**Calculated substitution energy and distance to the site's neighbours of point defects in crystals that contain aluminium**

For 14 point defects in crystals that contain aluminium, the substitution energy and distance to the site's neighbours were calculated with PET-OMAD-S using UPET, and the results are collected in the following table.

```
crystal     crystal structure                      defect  substitution energy (eV)  mean distance to neighbours (Å)
TiTaAl6                  Cmmm  Nb-doped, cell of 32 atoms                     −0.38                             2.81
TiNb3Al2C2               P3m1  Ge-doped, cell of 32 atoms                     −0.34                             2.95
AlGa2Sb3                 P3m1  Mg-doped, cell of 36 atoms                      0.24                             2.76
AlGa5N6                  P3m1   P-doped, cell of 48 atoms                      2.62                             2.18
Al3Ga5As8                P3m1  Ge-doped, cell of 48 atoms                      0.84                             2.46
Al4SbAs2P               P-42m  Ge-doped, cell of 32 atoms                      1.61                             2.45
TiAl4Cu                I4/mmm  Si-doped, cell of 24 atoms                     −0.59                             2.63
Al3InO6                    R3  Si-doped, cell of 40 atoms                      1.82                             1.82
TiAlCu2               Heusler  Sn-doped, cell of 32 atoms                      0.71                             2.68
AlCuPt2                P4/mmm  Sn-doped, cell of 32 atoms                      1.60                             2.75
AlGa5As6                 P3m1  Hg-doped, cell of 36 atoms                      1.26                             2.59
AlRu                CsCl type  Si-doped, cell of 32 atoms                     −0.65                             2.52
AlInCdO4                  R3m  Ge-doped, cell of 28 atoms                      3.63                             1.88
AlGaSbP                   R3m  Mg-doped, cell of 28 atoms                     −0.18                             2.62
```

A larger distance to the site's neighbours usually goes together with a lower substitution energy in this table. The comparison of Mg-doped AlGa2Sb3 with Si-doped AlRu runs against this pattern. Although Mg-doped AlGa2Sb3 has a larger distance to the site's neighbours (2.76 Å versus 2.52 Å), its substitution energy of 0.24 eV is higher than that of Si-doped AlRu (−0.65 eV). Averaged over the 4 crystals that contain titanium, the distance to the site's neighbours is 2.77 Å. For the remaining crystals the mean is 2.40 Å. The crystals Si-doped TiAl4Cu and Hg-doped AlGa5As6 have nearly the same distance to the site's neighbours (2.63 Å and 2.59 Å), but clearly different values of substitution energy (−0.59 eV and 1.26 eV). Each defect is taken to be neutral, and its energy is computed for atoms exchanged with the pure elements.